### Calculated formation energies of crystals that contain copper

Here we summarize r2SCAN calculations in VASP 6.6.1 of the formation energies for 9 crystals that contain copper. The mean atomic mass is included for reference and follows from the formula, not from any calculation.

```
crystal	structure	mean atomic mass (u)	formation energy (eV/atom)
Cu2Au3Sn	P1	139.5	0.00
CuAg2Au3Sn2	Pn-3m	138.5	0.03
Ni2CuSn	Pmmm	74.9	-0.06
Cu4As2Se	P-6m2	69.0	0.22
NiCu5	C2/m	62.7	0.01
Ti2Cu	I4/mmm	53.1	-0.12
NbCu3S4	I-42m	51.5	-0.67
CuScO2	P6_3/mmc	35.1	-2.62
Cu2H3ClO3	P2_1/m	23.7	-0.92
```

There is a tendency for the mean atomic mass and the formation energy to rise together, so a higher mean atomic mass usually comes with a higher formation energy. The trend does not hold for Cu2Au3Sn and Cu4As2Se. With 139.5 u against 69.0 u, Cu2Au3Sn has the higher mean atomic mass, and still its formation energy, at 0.00 eV/atom, is lower than that of Cu4As2Se, at 0.22 eV/atom. Of all the crystals listed, Cu4As2Se has the highest formation energy (0.22 eV/atom) and CuScO2 the lowest (-2.62 eV/atom).